Density and lattice parameter a across crystals of the Cu3Au type, as calculated

Using PBE as implemented in the unnamed plane-wave code, we computed the density and lattice parameter a of 15 crystals of the Cu3Au type, and the table shows them side by side.

| crystal | density (g/cm³) | a (Å) |
|---|---|---|
| LuGa3 | 8.52 | 4.215 |
| Co3Au | 12.19 | 3.707 |
| Li3In | 2.96 | 4.236 |
| LuAl3 | 5.78 | 4.189 |
| Fe3Pt | 11.56 | 3.735 |
| NiPt3 | 18.33 | 3.878 |
| FePd3 | 10.58 | 3.890 |
| FePt3 | 17.79 | 3.911 |
| AgSb3 | 7.65 | 4.682 |
| CdPt3 | 17.61 | 4.037 |
| FeNi3 | 8.65 | 3.544 |
| LaIn3 | 7.27 | 4.796 |
| La3Al | 5.95 | 4.984 |
| Ti3Au | 8.37 | 4.073 |
| NbRh3 | 11.32 | 3.892 |

Li3In has the lowest density in the set, 2.96 g/cm³, while that of NiPt3 is the highest, at 18.33 g/cm³. Crystals with a higher density tend to have a smaller lattice parameter a. One pair that goes against it is FePt3 and FeNi3. Although FePt3 has the higher density, 17.79 g/cm³ compared with 8.65 g/cm³, its lattice parameter a of 3.911 Å is larger than the 3.544 Å of FeNi3. Down a group, the density grows at each step in this series: FeNi3 8.65 g/cm³, FePd3 10.58 g/cm³, FePt3 17.79 g/cm³.